This table gives calculated density of states near the Fermi level and volume per atom for 17 crystals that contain gallium. The method is r2SCAN, and the program is VASP 6.6.1.

| crystal | structure | DOS within 0.2 eV of the Fermi level (states/eV per atom) | volume per atom (Å³) |
|---|---|---|---|
| BaGa2 | P6/mmm | 0.559 | 28.858 |
| GaInSbAs | P4mm | 0.337 | 26.005 |
| Ga2SbP | P3m1 | 0.022 | 24.393 |
| GaSb | P6/mmm | 0.438 | 24.067 |
| GaSb | CsCl type | 0.518 | 23.043 |
| Al2Ga5Ge | P3m1 | 0.285 | 21.872 |
| GaAu | Pnma | 0.220 | 17.739 |
| LiGa2Ge | Heusler | 0.571 | 17.589 |
| Ta3Ga | Cmmm | 0.779 | 17.347 |
| Nb6GaPt | Pm-3 | 1.411 | 17.224 |
| GaP | NiAs type | 0.330 | 16.873 |
| Al2Ga | CdI2 type | 0.360 | 16.235 |
| Ti2Ga | P6_3/mmc | 1.081 | 15.962 |
| Li2GaPd | F-43m | 0.343 | 13.760 |
| Ga4NiIr3 | Im-3m | 0.519 | 13.557 |
| Ga2PN | P-3m1 | 0.316 | 13.038 |
| LiGaNi3Cu3 | Amm2 | 0.511 | 11.287 |

- Nb6GaPt has the highest density of states near the Fermi level in the table, 1.411 states/eV per atom, and Ga2SbP has the lowest, at 0.022 states/eV per atom.
- No clear connection between the density of states near the Fermi level and the volume per atom appears among these crystals.
- The density of states near the Fermi level hardly separates GaInSbAs from Li2GaPd (0.337 states/eV per atom against 0.343 states/eV per atom). Their volumes per atom, 26.005 Å³ and 13.760 Å³, differ clearly.